All values in the table are calculated. They cover the mean nearest-neighbour distance, in-plane Young's modulus and effective electron mass of 10 single layers and come from LDA runs in SIESTA.

```
crystal   mean nearest-neighbour distance (Å)  in-plane Young's modulus (N/m)  electron mass (mₑ)
BN                                     1.4469                           282.8                0.88
HfIN                                   2.4157                           160.3                0.72
MoS2                                   2.3890                           138.8                0.47
MoSe2                                  2.5268                           116.3                0.61
WTe2                                   2.7220                            96.5                0.33
Bi2TeSe2                               2.9335                            60.3                0.09
GaInSe2                                2.5454                            59.8                0.15
PbClF                                  2.6546                            56.2                0.56
Bi2Te3                                 3.0772                            55.2                0.09
PbIF                                   2.7798                            49.9                0.28
```

The mean nearest-neighbour distance generally runs against the in-plane Young's modulus: where one is higher, the other is usually smaller. Compare WTe2 and GaInSe2: 96.5 N/m against 59.8 N/m for the in-plane Young's modulus, but 2.7220 Å against 2.5454 Å for the mean nearest-neighbour distance, so the mean nearest-neighbour distance of WTe2 is larger despite its higher in-plane Young's modulus. Bi2TeSe2 and PbClF go against the tendency too. Although the in-plane Young's modulus of Bi2TeSe2 (60.3 N/m) is higher than that of PbClF (56.2 N/m), the mean nearest-neighbour distance of Bi2TeSe2 (2.9335 Å) is larger than that of PbClF (2.6546 Å). Of these crystals, BN has the highest in-plane Young's modulus, at 282.8 N/m, whilst PbIF has the lowest in-plane Young's modulus, at 49.9 N/m.